Here we look at 7 crystals that contain antimony. For each one, PET-OMAD-S calculations in UPET gave the mean nearest-neighbour distance, Young's modulus and elastic constant C33 shown in the table.

<table>
<tr><th>crystal</th><th>mean nearest-neighbour distance (Å)</th><th>Young's modulus (GPa)</th><th>C33 (GPa)</th></tr>
<tr><td>In5Sb2As3 (I-4m2)</td><td>2.700</td><td>55.8</td><td>63.3</td></tr>
<tr><td>Al3Ga2In2Sb7 (I-4m2)</td><td>2.685</td><td>62.3</td><td>66.5</td></tr>
<tr><td>AlIn4Sb4As (R3m)</td><td>2.718</td><td>60.0</td><td>87.4</td></tr>
<tr><td>AlGa2Sb3 (P3m1)</td><td>2.649</td><td>68.8</td><td>97.0</td></tr>
<tr><td>In3SbPN (P3m1)</td><td>2.397</td><td>52.6</td><td>123.0</td></tr>
<tr><td>Al7SbAs6 (R3m)</td><td>2.470</td><td>87.1</td><td>126.8</td></tr>
<tr><td>Hf2Be2AlSb (P-6m2)</td><td>2.476</td><td>158.2</td><td>129.2</td></tr>
</table>

Start with the extremes: the elastic constant C33 is highest for Hf2Be2AlSb, at 129.2 GPa, and lowest for In5Sb2As3, at 63.3 GPa. In most cases a crystal with a higher elastic constant C33 than another has a smaller mean nearest-neighbour distance. Not every pair follows this. For Hf2Be2AlSb and In3SbPN the elastic constant C33 is 129.2 GPa and 123.0 GPa, and the mean nearest-neighbour distance is 2.476 Å and 2.397 Å, so Hf2Be2AlSb has the higher elastic constant C33 but the larger mean nearest-neighbour distance.